Table of gap between filled and empty levels and maximum atomic spin moment for point defects in crystals that contain oxygen

For 12 point defects in crystals that contain oxygen, the gap between filled and empty levels and maximum atomic spin moment were computed with r2SCANh, using VASP. The results are given in the table. Structural relaxation was done beforehand with PBE.

| crystal | crystal structure | defect | gap between filled and empty levels (eV) | max. spin moment of an atom (μB) |
|---|---|---|---|---|
| BiFeO3 | R3c | Si-doped, cell of 30 atoms | 1.2 | 4.097 |
| LuBi2ClO4 | P4/mmm | 25% Ti | 1.6 | 0.785 |
| Mg2ZnCdO4 | P4mm | Cu-doped, cell of 32 atoms | 1.5 | 0.659 |
| MgZnO2 | R-3m | Cu-doped, −1.6% biaxial strain in the (0001) plane, cell of 28 atoms | 0.0 | 0.613 |
| SnO2 | P4_2/mnm | Sn vacancy, cell of 23 atoms | 0.0 | 0.567 |
| Mg2Zn3CdO6 | P3m1 | N-doped, cell of 36 atoms | 1.0 | 0.567 |
| ZrHf2TiO8 | Pmm2 | 12.5% N | 1.1 | 0.537 |
| ZrTiPb2O6 | Pmm2 | 8.33% N | 0.8 | 0.524 |
| TiSiO4 | C2 | 12.5% F | 1.1 | 0.488 |
| LiO | P6_3/mmc | Li interstitial, cell of 33 atoms | 2.7 | 0.433 |
| Ba2ScTaO6 | Amm2 | 8.33% P | 0.1 | 0.376 |
| NaLaSeO | R3m | As-doped, cell of 52 atoms | 1.0 | 0.339 |

Sorting the table by maximum atomic spin moment does not bring the gap between filled and empty levels into any recognizable order. Of all the crystals listed, Si-doped BiFeO3 has the largest maximum atomic spin moment, at 4.097 μB. The smallest value belongs to As-doped NaLaSeO, at 0.339 μB.